Consider the following 9 crystals of space group P-3m1. Their band gaps were calculated using SIESTA 5.4.2 at the vdW-DF-cx level, and the results are given in the table. It should be borne in mind that the atomic positions and cell shapes come from a prior relaxation with rev-vdW-DF2. The mean atomic mass listed here is fixed by the formula and is not part of the computed data.

```
crystal	mean atomic mass (u)	band gap (eV)
Sc2Ge2Te5	97.02	0.65
AgAuB2C2	58.41	0.00
Sc2Ge2Se5	70.00	0.89
Sc2Ge2S5	43.94	0.94
Ga2Sn2O5	50.76	0.00
Y2Ge2Te5	106.79	0.95
Ga2Ge2O5	40.52	0.70
Ga2Cd2O5	49.36	0.71
GeBi4Te7	150.15	0.43
```

Where only one element changes, moving down its group, the band gap decreases each time: Sc2Ge2S5 0.94 eV, Sc2Ge2Se5 0.89 eV, Sc2Ge2Te5 0.65 eV. Setting the mean atomic mass against the band gap, we find no consistent pattern in these crystals.